Calculated mean nearest-neighbour distance, band gap and effective hole mass of crystals that contain silicon

We calculated the mean nearest-neighbour distance, band gap and effective hole mass of 8 crystals that contain silicon with LDA. The calculations were run in VASP. The results are in the table.

```json
[
  {"crystal": "YTaSi2O8", "structure": "I-4m2", "mean nearest-neighbour distance (Å)": 1.712, "band gap (eV)": 3.5, "hole mass (mₑ)": 2.4},
  {"crystal": "CaCdSi2O6", "structure": "C2/c", "mean nearest-neighbour distance (Å)": 1.738, "band gap (eV)": 3.6, "hole mass (mₑ)": 2.3},
  {"crystal": "ZrSiN2O", "structure": "Cm", "mean nearest-neighbour distance (Å)": 1.769, "band gap (eV)": 2.7, "hole mass (mₑ)": 1.4},
  {"crystal": "Si7GeC8", "structure": "P3m1", "mean nearest-neighbour distance (Å)": 1.883, "band gap (eV)": 1.5, "hole mass (mₑ)": 0.6},
  {"crystal": "Si3GeC2", "structure": "Cmc2_1", "mean nearest-neighbour distance (Å)": 1.981, "band gap (eV)": 1.1, "hole mass (mₑ)": 0.6},
  {"crystal": "Si11Ge", "structure": "Pmm2", "mean nearest-neighbour distance (Å)": 2.345, "band gap (eV)": 0.4, "hole mass (mₑ)": 0.2},
  {"crystal": "Si2Ge", "structure": "Imma", "mean nearest-neighbour distance (Å)": 2.359, "band gap (eV)": 0.4, "hole mass (mₑ)": 0.2},
  {"crystal": "SiGe2", "structure": "Pmn2_1", "mean nearest-neighbour distance (Å)": 2.389, "band gap (eV)": 0.4, "hole mass (mₑ)": 0.1}
]
```

Of the crystals in the table, 5 contain germanium. On average, their band gap is 0.8 eV. For the remaining ones it is 3.3 eV. The mean nearest-neighbour distance and the band gap tend to move in opposite directions. A crystal with a larger mean nearest-neighbour distance usually has a smaller band gap. An exception is CaCdSi2O6. Its mean nearest-neighbour distance is larger than that of YTaSi2O8, at 1.738 Å against 1.712 Å. Its band gap is larger, though, at 3.6 eV against 3.5 eV. With LDA, the calculated band gap is usually smaller than the measured one. We cannot tell from these calculations whether every crystal here can be made. Some are only on paper.